Consider the following 8 crystals of three elements. Their density and maximum zone-centre phonon frequency without LO shift were calculated using UPET at the PET-OMat-S level, and the results are given in the table. Unlike the other columns, the mean atomic mass needs no calculation beyond the formula itself.

```
crystal,structure,density (g/cm³),mean atomic mass (u),"max. phonon at Γ, no LO shift (cm⁻¹)"
YTaO4,C2/c,7.36,55.64,794.13
Ga5Bi2Sb3,R3m,5.96,113.19,204.47
Y3HfN4,Cmmm,7.57,62.65,574.40
MgSiO3,Cmcm,3.96,20.08,785.60
VGa3O7,R3m,4.50,33.83,960.71
Si5Ge2C3,R3m,3.85,32.17,807.07
CoNiGe4,R-3m,7.40,68.02,231.22
TiCoGe2,Pmn2_1,7.23,63.02,287.70
```

As a general tendency, where the maximum zone-centre phonon frequency without LO shift is higher, the mean atomic mass is lower. Compare VGa3O7 with MgSiO3: VGa3O7 has the higher maximum zone-centre phonon frequency without LO shift, 960.71 cm⁻¹ as against 785.60 cm⁻¹, and yet its mean atomic mass (33.83 u) is higher than that of MgSiO3 (20.08 u). The 3 crystals that contain oxygen have a mean maximum zone-centre phonon frequency without LO shift of 846.81 cm⁻¹, while the others average 420.97 cm⁻¹.